The band gap, ionisation energy and electron affinity of 15 films that contain arsenic were calculated with RPBE in GPAW and are listed below. The crystal structures were relaxed beforehand with PBEsol.

| crystal | crystal structure | film | band gap (eV) | ionisation energy (eV) | electron affinity (eV) |
|---|---|---|---|---|---|
| GaIn2As2P(010) | Cm | 8.3 Å | 1.25 | 4.97 | 3.723 |
| InAs(10-10) | wurtzite | 7.4 Å | 1.00 | 4.72 | 3.720 |
| AlAs(11-20) | wurtzite | 10.0 Å | 1.62 | 5.25 | 3.627 |
| Al3BiAs2(100) | I-4m2 | 4.2 Å | 1.11 | 4.33 | 3.227 |
| CuAgAs2S2(100) | Pmn2_1 | 5.7 Å | 1.09 | 4.79 | 3.702 |
| Ga4Sb2AsP(010) | Cm | 10.3 Å | 0.75 | 4.58 | 3.822 |
| B2SbAs(11-20) | R3m | 7.1 Å | 0.42 | 4.72 | 4.292 |
| K4ZnAs2(11-20) | R-3m | 14.2 Å | 0.48 | 2.78 | 2.303 |
| Cu2AsBr(11-20) | P3m1 | 7.1 Å | 0.26 | 3.89 | 3.631 |
| AlInAsP(010) | Cc | 8.2 Å | 1.41 | 5.16 | 3.749 |
| In2SbAs(11-20) | P3m1 | 4.4 Å | 1.58 | 5.02 | 3.436 |
| Mg2AsCl(11-20) | R3m | 8.7 Å | 1.03 | 5.22 | 4.191 |
| Al2SbAs(110) | – | 9 Å, As at the surface | 0.87 | 4.80 | 3.933 |
| GaInAsN(11-20) | P3m1 | 5.4 Å | 0.25 | 4.63 | 4.378 |
| AlGa3As2P2(010) | Cm | 3.9 Å | 1.88 | 5.29 | 3.411 |

Crystals with a larger band gap mostly have a higher ionisation energy as well. Counterexample: Al3BiAs2(100) and Al2SbAs(110). Band gap: 1.11 eV and 0.87 eV. Ionisation energy: 4.33 eV and 4.80 eV. So Al3BiAs2(100) has the larger band gap and yet the lower ionisation energy. For the 5 crystals that contain aluminium, the band gap averages 1.38 eV. For the remaining crystals it averages 0.81 eV. The largest band gap belongs to AlGa3As2P2(010), at 1.88 eV. The smallest belongs to GaInAsN(11-20), at 0.25 eV.